Below you will find 7 crystals that contain germanium. Their density, elastic constant C44 and Poisson's ratio were calculated with PBEsol, and VASP was the program used.

<table>
<tr><th>crystal</th><th>structure</th><th>density (g/cm³)</th><th>C44 (GPa)</th><th>Poisson's ratio</th></tr>
<tr><td>Si5Ge</td><td>P3m1</td><td>2.883</td><td>54.59</td><td>0.225</td></tr>
<tr><td>KNaGeF6</td><td>F-43m</td><td>3.042</td><td>14.70</td><td>0.275</td></tr>
<tr><td>GeS</td><td>rock salt</td><td>4.575</td><td>35.84</td><td>0.202</td></tr>
<tr><td>Na2ZnGe</td><td>F-43m</td><td>4.029</td><td>1.63</td><td>0.429</td></tr>
<tr><td>ZnCu2GeSe4</td><td>I-42m</td><td>5.620</td><td>40.20</td><td>0.320</td></tr>
<tr><td>Si9Ge</td><td>I-4</td><td>2.662</td><td>73.17</td><td>0.227</td></tr>
<tr><td>Si7Ge</td><td>I-42m</td><td>2.745</td><td>72.99</td><td>0.227</td></tr>
</table>

One trend stands out: when the elastic constant C44 is higher, the density is in most cases lower. Looking closely, ZnCu2GeSe4 and KNaGeF6 do not fit the pattern. The elastic constant C44 is 40.20 GPa for ZnCu2GeSe4 and 14.70 GPa for KNaGeF6, while the density is 5.620 g/cm³ for ZnCu2GeSe4 and 3.042 g/cm³ for KNaGeF6, so the density of ZnCu2GeSe4 is higher.

Among these crystals, Si9Ge has the highest elastic constant C44 (73.17 GPa). The lowest value, 1.63 GPa, is found for Na2ZnGe. Splitting the table into two groups helps. Those that contain silicon, 3 crystals in all, average 66.92 GPa in elastic constant C44, compared with 23.09 GPa for the rest.